The table below lists the band gap on the k-point mesh and net spin moment per atom of 6 crystals of three elements, calculated with r2SCAN in VASP. Structural relaxation was carried out separately, with PBE+U, prior to these calculations. A gap below 0.1 eV counts as zero. Note on the columns: the mean atomic mass is obtained from the formula, not from the calculations.

| crystal | structure | gap on the k-point mesh (eV) | mean atomic mass (u) | net moment per atom (μB) |
|---|---|---|---|---|
| Rb2Fe2O3 | Pnma | 1.8 | 47.2 | 0.0 |
| K2CoO2 | P2_1/c | 1.8 | 33.8 | 0.0 |
| Ni3GeO5 | P4/nmm | 1.7 | 36.5 | 0.0 |
| CoTeO3 | Pnma | 1.4 | 46.9 | 0.6 |
| Li3VF7 | R3m | 0.8 | 18.6 | 0.1 |
| BeNi2O4 | spinel | 0.0 | 27.2 | 0.3 |

The band gap on the k-point mesh and the net spin moment per atom tend to run in opposite directions: where the band gap on the k-point mesh is larger, the net spin moment per atom is usually smaller. An exception: CoTeO3 has a larger band gap on the k-point mesh than Li3VF7 (1.4 eV and 0.8 eV), but the net spin moment per atom of CoTeO3, 0.6 μB, is larger than that of Li3VF7, 0.1 μB.